So what's in the table: 11 films with (0001) faces, with density of states near the Fermi level, surface energy and work function for each, worked out using LDA in Quantum ESPRESSO.

```
crystal,crystal structure,film,DOS within 0.2 eV of the Fermi level (states/eV per atom),surface energy (J/m²),work function (eV)
Ni(0001),hcp,4.0 Å,1.869,2.409,5.457
Ru(0001),hcp,8.6 Å,1.171,3.223,5.408
Mo2P2O(0001),R-3m,12.4 Å,0.783,1.087,5.042
AlCoW(0001),P3_112,4.3 Å,0.691,2.105,4.783
Ti(0001),hcp,6.8 Å,1.951,2.281,4.733
Ti3Pb(0001),P6_3/mmc,4.7 Å,1.917,1.583,4.433
LiHg3(0001),P6_3/mmc,7.1 Å,0.401,0.649,4.365
Mg3Sn(0001),P6_3/mmc,10.3 Å,0.358,0.554,3.804
Ti2O3(0001),R-3c,6.9 Å,1.161,2.111,3.408
La3Sc(0001),P6_3/mmc,8.5 Å,2.054,1.010,3.403
BaPb3(0001),R-3m,5.7 Å,0.454,0.456,2.931
```

The largest work function in the table belongs to Ni(0001), at 5.457 eV, and the smallest to BaPb3(0001), at 2.931 eV. Roughly speaking, crystals with a larger work function tend to have a higher surface energy too. Mo2P2O(0001) and Ti2O3(0001) don't follow the trend. The work function of Mo2P2O(0001) is 5.042 eV, that of Ti2O3(0001) 3.408 eV, yet Mo2P2O(0001) has the lower surface energy: 1.087 J/m² against 2.111 J/m². Likewise, for Mg3Sn(0001) and La3Sc(0001) the work function is larger for Mg3Sn(0001) (3.804 eV vs. 3.403 eV), while the surface energy of Mg3Sn(0001) is lower, 0.554 J/m² against 1.010 J/m².